**Calculated surface energy, work function and density of states near the Fermi level for films that contain silver**

Using VASP 6.6.1 with PBEsol, we computed the surface energy, work function and density of states near the Fermi level of 9 films that contain silver. The results are listed in the table.

```
crystal         crystal structure    film  surface energy (J/m²)  work function (eV)  DOS within 0.2 eV of the Fermi level (states/eV per atom)
SrZn2Ag(110)               P4/mmm   4.9 Å                    0.5                3.11                                                      0.571
TiAg(100)                  P4/nmm  10.1 Å                    1.8                3.72                                                      0.791
Ti4CuAg(110)               P4/mmm   4.1 Å                    2.0                3.94                                                      1.656
SrAg2As2(100)              P4/nmm  11.0 Å                    0.8                4.10                                                      0.255
Al2NiAg(11-20)               R-3m   5.6 Å                    1.4                4.31                                                      0.542
CuAg2Sn(010)                   Pm  11.5 Å                    0.8                4.55                                                      0.333
AlCoAg(110)                  I4mm   8.2 Å                    1.8                4.69                                                      0.819
AgAu3(010)                   C2/m   5.7 Å                    1.2                4.84                                                      0.363
AgW2(001)                    Fmmm  20.8 Å                    4.1                5.76                                                      0.751
```

Crystals with a higher density of states near the Fermi level tended to have a higher surface energy as well. The trend was broken by SrZn2Ag(110) and AgAu3(010): although the density of states near the Fermi level of SrZn2Ag(110) (0.571 states/eV per atom) was higher than that of AgAu3(010) (0.363 states/eV per atom), its surface energy (0.5 J/m²) was lower than that of AgAu3(010) (1.2 J/m²).